Crystals with the rock-salt structure that contain bismuth: density of states near the Fermi level and lattice parameter a

For this table I ran GPAW with PBE on 6 crystals with the rock-salt structure that contain bismuth and took their density of states near the Fermi level and lattice parameter a from the output.

```json
[
  {"crystal": "LaBi", "DOS within 0.2 eV of the Fermi level (states/eV per atom)": 0.1, "a (Å)": 6.661},
  {"crystal": "YBi", "DOS within 0.2 eV of the Fermi level (states/eV per atom)": 0.1, "a (Å)": 6.327},
  {"crystal": "LuBi", "DOS within 0.2 eV of the Fermi level (states/eV per atom)": 0.1, "a (Å)": 6.233},
  {"crystal": "BiSe", "DOS within 0.2 eV of the Fermi level (states/eV per atom)": 0.8, "a (Å)": 6.157},
  {"crystal": "ScBi", "DOS within 0.2 eV of the Fermi level (states/eV per atom)": 0.2, "a (Å)": 6.026},
  {"crystal": "BiS", "DOS within 0.2 eV of the Fermi level (states/eV per atom)": 0.7, "a (Å)": 5.946}
]
```

I see a general trend: a higher density of states near the Fermi level usually comes with a smaller lattice parameter a. Compare BiSe with ScBi. The density of states near the Fermi level of BiSe is 0.8 states/eV per atom, that of ScBi 0.2 states/eV per atom, but the lattice parameter a of BiSe, 6.157 Å, is larger than that of ScBi, 6.026 Å.